### Lattice parameters a across crystals with the rock-salt structure

The table lists the lattice parameters a of 11 crystals with the rock-salt structure, which we calculate with LDA in ABINIT. Only the mean atomic mass derives from the formula itself, not from the calculations.

\begin{tabular}{lrr}
\hline
crystal & a (Å) & mean atomic mass (u) \\
\hline
NaH & 4.69 & 12.00 \\
LiF & 3.91 & 12.97 \\
NaF & 4.50 & 20.99 \\
RbF & 5.46 & 52.23 \\
GeS & 5.29 & 52.34 \\
NbC & 4.43 & 52.46 \\
GeSe & 5.52 & 75.80 \\
YAs & 5.70 & 81.91 \\
NbAs & 5.18 & 83.91 \\
SnAs & 5.67 & 96.82 \\
PbTe & 6.38 & 167.40 \\
\hline
\end{tabular}

Of all crystals listed, PbTe shows the largest lattice parameter a, at 6.38 Å, while LiF shows the smallest, at 3.91 Å. In most cases, the crystal with the higher mean atomic mass also has the larger lattice parameter a. NbC departs from this trend: its mean atomic mass is higher than that of NaH (52.46 u against 12.00 u), yet its lattice parameter a is smaller (4.43 Å against 4.69 Å). NbAs also departs from the trend. It has the higher mean atomic mass (83.91 u against 52.23 u for RbF), yet its lattice parameter a is smaller (5.18 Å against 5.46 Å). For the 3 crystals that contain fluorine, we find a mean lattice parameter a of 4.62 Å. The remaining crystals average 5.36 Å.